### Summary of effective electron mass and band gap across crystals that contain silicon

I've put the effective electron mass and band gap of 6 crystals that contain silicon into the table below. The figures come from r2SCAN+SOC calculations run in the unnamed plane-wave code. The crystal structures themselves come from an earlier relaxation with r2SCAN. The mean atomic mass follows from the formula alone and needs no calculation of this kind.

| crystal | structure | mean atomic mass (u) | electron mass (mₑ) | band gap (eV) |
|---|---|---|---|---|
| CdAg2SiS4 | I-42m | 60.6 | 0.214 | 1.404 |
| Si7SnC8 | P3m1 | 25.7 | 0.389 | 1.156 |
| Si3Ge2 | R-3m | 45.9 | 0.264 | 0.708 |
| Si14Ge4SnC | P1 | 40.7 | 0.276 | 0.513 |
| Si7Ge2Sn | Cm | 46.1 | 0.255 | 0.427 |
| CuSiAsS | R3m | 49.7 | 0.254 | 0.381 |

The effective electron mass is largest for Si7SnC8, at 0.389 mₑ, and smallest for CdAg2SiS4, at 0.214 mₑ. Sorted by mean atomic mass, the crystals stand in precisely the reverse of the order they take when sorted by effective electron mass. Averaged over the 3 crystals that contain tin, the effective electron mass is 0.307 mₑ. For the others it is 0.244 mₑ.